# Crystals of space group I-42m: calculated basal-plane lattice thermal conductivity at 300 K, volume per atom and density

Using VASP 6.6.1 at the PBEsol level, I obtained the basal-plane lattice thermal conductivity at 300 K, volume per atom and density for 11 crystals of space group I-42m, as tabulated below.

| crystal | basal-plane lattice thermal conductivity at 300 K (W/(m K)) | volume per atom (Å³) | density (g/cm³) |
|---|---|---|---|
| InAgHg2Te4 | 2 | 33.8 | 6.965 |
| MgZn3Te4 | 12 | 29.3 | 5.184 |
| AlGa2InAs4 | 19 | 24.0 | 5.016 |
| Ga3AlAs4 | 29 | 22.8 | 4.889 |
| Al3InSb4 | 17 | 30.5 | 4.642 |
| Ga3InP4 | 50 | 21.3 | 4.365 |
| Al4SbAs3 | 39 | 24.4 | 3.865 |
| Al4Sb2AsP | 31 | 25.3 | 3.756 |
| Al2GaInP4 | 30 | 21.5 | 3.505 |
| Si7Sn | 36 | 21.5 | 3.038 |
| Si7Ge | 50 | 20.4 | 2.745 |

As a rule, though not without exceptions, the crystals with a higher basal-plane lattice thermal conductivity at 300 K are those whose volume per atom is smaller. Compare Al4SbAs3 and Al2GaInP4. The basal-plane lattice thermal conductivity at 300 K of Al4SbAs3 is higher (39 W/(m K) against 30 W/(m K)), but its volume per atom is larger (24.4 Å³ against 21.5 Å³), contrary to the tendency.